This table brings together the maximum shift of a host atom and outward shift of the neighbours of 18 point defects in crystals that contain cadmium. The numbers come from calculations with MACE-MPA-0+D3(BJ) in MACE 0.3.16.

| crystal | crystal structure | defect | max. shift of a host atom (Å) | mean outward shift of neighbours (Å) |
|---|---|---|---|---|
| MgZn2Cd3S6 | P3m1 | Mg-on-S antisite (site 4 of 6), cell of 36 atoms | 1.55 | 0.991 |
| Mg2ZnCdO4 | Cm | Zn vacancy (site 1 of 2), cell of 31 atoms | 0.44 | 0.177 |
| Li4Cd2SiGeO8 | Pm | Cd vacancy (site 1 of 2), cell of 31 atoms | 0.24 | 0.143 |
| Cd4TeSe2S | Pm | Te-on-Se antisite (site 1 of 2), cell of 32 atoms | 0.15 | 0.138 |
| CdSnAs2 | I-42d | Cd-on-As antisite, cell of 32 atoms | 0.64 | 0.118 |
| Mg2ZnCdTe4 | P1 | Mg-on-Zn antisite (site 2 of 2), cell of 32 atoms | 0.11 | 0.102 |
| Cd2I3Cl | R-3m | Cd vacancy (next to 2 Cl and 4 I), cell of 23 atoms | 0.31 | 0.063 |
| Zn2CdHg3Se3S3 | P31m | Hg-on-Se antisite, cell of 36 atoms | 0.88 | 0.030 |
| NaCdSb | Pnma | Cd-on-Na antisite, cell of 24 atoms | 0.12 | 0.002 |
| Ga2CdO4 | spinel | O vacancy, cell of 27 atoms | 0.60 | -0.094 |
| CdCu2GeTe4 | C2 | Ge-on-Te antisite (site 2 of 2), +0.75% biaxial strain in the (110) plane, cell of 32 atoms | 0.31 | -0.149 |
| ZnCd5Se5S | Pm | Zn-on-Cd antisite (site 5 of 5), cell of 24 atoms | 0.17 | -0.151 |
| Mg2Cd2Te3S | Pmm2 | Cd vacancy (next to 4 Te), cell of 31 atoms | 0.28 | -0.253 |
| Zn2CdHgS4 | Cm | S vacancy (next to 3 Cd and 1 Zn), +1% biaxial strain in the (10-10) plane, cell of 31 atoms | 0.53 | -0.283 |
| Cd3Se2S | Cm | S vacancy (site 1 of 2), cell of 35 atoms | 0.66 | -0.305 |
| Cd2TeSe | R3m | Cd vacancy (next to 1 Se and 3 Te), cell of 31 atoms | 0.34 | -0.317 |
| CdHg4S5 | I-4m2 | S vacancy (site 3 of 3), cell of 29 atoms | 0.92 | -0.330 |
| ZnCdH4O4 | P2/m | O vacancy (3-fold site), cell of 29 atoms | 1.04 | -0.918 |

The maximum shift of a host atom spans from 0.11 Å for the Mg-on-Zn antisite in Mg2ZnCdTe4 up to 1.55 Å for the Mg-on-S antisite in MgZn2Cd3S6. There is no clear link between the outward shift of the neighbours and the maximum shift of a host atom in these results. Splitting the table helps here: crystals that contain tellurium (5 of them) average 0.24 Å in maximum shift of a host atom, the remaining ones 0.62 Å.